# Calculated shear modulus and Fermi velocity of crystals that contain silver

We ran PBE+D3(BJ) calculations in CP2K for 6 crystals that contain silver. The table gives the resulting shear modulus and Fermi velocity for each of them.

| crystal | structure | shear modulus (GPa) | mean Fermi velocity (×10⁵ m/s) |
|---|---|---|---|
| ZnAg | CsCl type | 29 | 14.3 |
| LiInAg2 | Heusler | 20 | 12.7 |
| LiAlAg2 | Heusler | 41 | 12.4 |
| Li3Ag | I4/mmm | 12 | 8.1 |
| Li3Ag | Fm-3m | 10 | 7.8 |
| AgS | zinc blende | 2 | 4.8 |

Crystals with a higher Fermi velocity mostly have a higher shear modulus as well, though the trend is not strict. An exception to this trend shows up with ZnAg and LiAlAg2. Although ZnAg has the higher Fermi velocity of the two (14.3 ×10⁵ m/s against 12.4 ×10⁵ m/s), its shear modulus is lower, at 29 GPa against 41 GPa.